We calculated electron affinity, ionisation energy and band gap for 10 films with (11-20) faces with LDA, running SIESTA. The values follow. Structures come from an earlier relaxation with PBE.

```
crystal,crystal structure,film,electron affinity (eV),ionisation energy (eV),band gap (eV)
LiTaO3(11-20),R3c,10.4 Å,3.589,6.862,3.274
LiNbS3(11-20),R3c,6.3 Å,5.161,6.205,1.044
AlGaInP3(11-20),P3m1,4.0 Å,3.829,5.812,1.984
Ga2SbAs(11-20),R3m,4.2 Å,3.932,5.163,1.231
GaIn2As3(11-20),P3m1,6.4 Å,4.647,5.141,0.494
In4AsP2N(11-20),R3m,10.2 Å,4.681,5.117,0.437
Si3Sn(11-20),R3m,"6.1 Å, H-capped",3.529,4.928,1.399
Si5Sn(11-20),P3m1,"6.0 Å, H-capped",3.501,4.915,1.414
SiGe(11-20),R-3m,"7.9 Å, H-capped",3.596,4.679,1.083
Ga3InSb4(11-20),R3m,8.9 Å,4.082,4.672,0.590
```

The band gap is largest for LiTaO3(11-20) and smallest for In4AsP2N(11-20). Broadly, band gap falls as electron affinity rises. The tendency fails for LiTaO3(11-20) and Si5Sn(11-20): electron affinity 3.589 eV against 3.501 eV, band gap 3.274 eV against 1.414 eV. The crystal with the larger electron affinity, LiTaO3(11-20), has the larger band gap. Averaged over the 3 crystals that contain arsenic, the band gap is 0.721 eV, against 1.541 eV for the rest.